Values of band gaps were calculated for 18 crystals that contain gallium using vdW-DF2 in SIESTA and are tabulated here. The crystal structures were relaxed with r2SCAN before these calculations. The mean atomic mass is not a calculated result but follows directly from the formula.

| crystal | structure | mean atomic mass (u) | band gap (eV) |
|---|---|---|---|
| ScAl2GaO6 | P-3m1 | 26.5 | 3.55 |
| LiGaSe2 | I-42d | 58.7 | 2.16 |
| Al3GaAs2P2 | Pm | 45.3 | 1.72 |
| AlGa2As2P | Imm2 | 57.9 | 1.16 |
| Al2GaIn2P5 | R3m | 50.8 | 1.11 |
| Al4GaSb5 | Imm2 | 78.6 | 1.01 |
| Sc3Al2GaN6 | Pmm2 | 28.5 | 1.00 |
| AlGa3As3P | Pmm2 | 61.5 | 0.86 |
| Sc4GaIn2N7 | I4mm | 41.2 | 0.39 |
| GaCuSe2 | I-42d | 72.8 | 0.27 |
| GaIn2SbAs2 | Imm2 | 95.2 | 0.00 |
| Sc2Ga4FeGe2 | I4/mmm | 63.3 | 0.00 |
| NbGaRhRu | P4mm | 91.7 | 0.00 |
| Ga2CdBi2 | Cmmm | 134.0 | 0.00 |
| GaFeCo2 | Heusler | 60.9 | 0.00 |
| GaIn2As2P5 | R3m | 60.4 | 0.00 |
| Ga2SbAs | R3m | 84.0 | 0.00 |
| AlGa3Bi3P | Pmm2 | 111.8 | 0.00 |

- As a rule, the band gap falls as the mean atomic mass rises, although individual crystals deviate.
- The tendency does not hold for LiGaSe2 and Sc3Al2GaN6. Although LiGaSe2 has a higher mean atomic mass (58.7 u against 28.5 u), its band gap is larger (2.16 eV against 1.00 eV).
- A mean band gap of 1.30 eV is found for the 8 crystals that contain aluminium. The other crystals average 0.28 eV.